### Table of change in volume per atom and distance to the site's neighbours for gallium-doped crystals

I calculated the change in volume per atom and distance to the site's neighbours of 13 gallium-doped crystals with PBEsol, using the unnamed plane-wave code, and the values are collected in the table below.

| crystal | crystal structure | defect | change in volume (%) | mean distance to neighbours (Å) |
|---|---|---|---|---|
| AlPO4 | I-4 | Ga-doped, −1% biaxial strain in the (001) plane, cell of 48 atoms | -0.11 | 1.8246 |
| Al2TeC | R3m | Ga-doped, cell of 64 atoms | 0.04 | 1.9560 |
| WMoSi2C4 | P3m1 | Ga-doped, cell of 32 atoms | 1.02 | 2.0098 |
| Si6GeC3 | Cm | Ga-doped, cell of 30 atoms | 6.23 | 2.2984 |
| HfCoNiSi2 | C2/m | Ga-doped, cell of 30 atoms | 0.69 | 2.3117 |
| Ti4Co7Ge6 | Im-3m | Ga-doped, cell of 34 atoms | 0.00 | 2.4064 |
| Al3InBAs5 | R3m | Ga-doped, cell of 40 atoms | -1.19 | 2.4118 |
| Si2Sn | Cm | Ga-doped, cell of 36 atoms | -1.35 | 2.4606 |
| Si2Ge3Sn | Cm | Ga-doped, cell of 36 atoms | 0.13 | 2.4745 |
| CoSi2 | fluorite | Ga-doped, cell of 24 atoms | 3.41 | 2.4923 |
| Zn2HgTe2Se | Cm | Ga-doped, +4.5% biaxial strain in the (10-10) plane, cell of 24 atoms | -0.46 | 2.6207 |
| Th8Cd3Cu | P422 | Ga-doped, cell of 24 atoms | -0.87 | 2.7532 |
| Zr5Si3 | P6_3/mcm | Ga-doped, cell of 32 atoms | 0.44 | 2.9251 |

As far as I can tell, knowing the distance to the site's neighbours of a crystal in this set tells you little about its change in volume per atom.